For 10 crystals that contain gallium, the mean nearest-neighbour distance, formation energy and elastic constant C44 were calculated with PET-MAD-S 1.6 using UPET. The results are tabulated below.

| crystal | mean nearest-neighbour distance (Å) | formation energy (eV/atom) | C44 (GPa) |
|---|---|---|---|
| Na2Ga3 (I4/mmm) | 2.7351 | -0.1663 | 8 |
| GaBi (P4/mmm) | 3.2949 | 0.2367 | 12 |
| Ga2SbAs (R3m) | 2.5092 | -0.3108 | 31 |
| ZrGa2Cu (P4/nmm) | 2.6595 | -0.3779 | 49 |
| GaIn2P3 (P3m1) | 2.4546 | -0.3909 | 32 |
| Al3Ga2As4P (I-4m2) | 2.4356 | -0.5652 | 54 |
| Li2AlGaTe4 (I-4) | 2.6611 | -0.8191 | 20 |
| GaInN2 (P4/mmm) | 2.2298 | 0.0505 | 163 |
| BaGaAgF6 (P312) | 2.0397 | -2.9712 | 25 |
| GaB4N5 (R3m) | 1.5713 | -0.9357 | 196 |

The elastic constant C44 was highest for GaB4N5 (196 GPa) and lowest for Na2Ga3 (8 GPa). In most cases, a crystal with a higher elastic constant C44 showed a smaller mean nearest-neighbour distance. One case ran the other way: ZrGa2Cu, with the higher elastic constant C44 (49 GPa against 25 GPa for BaGaAgF6), had a mean nearest-neighbour distance of 2.6595 Å, larger than the 2.0397 Å of BaGaAgF6. Whether every one of these crystals can actually be made was not settled by the calculations, and some are known only on paper.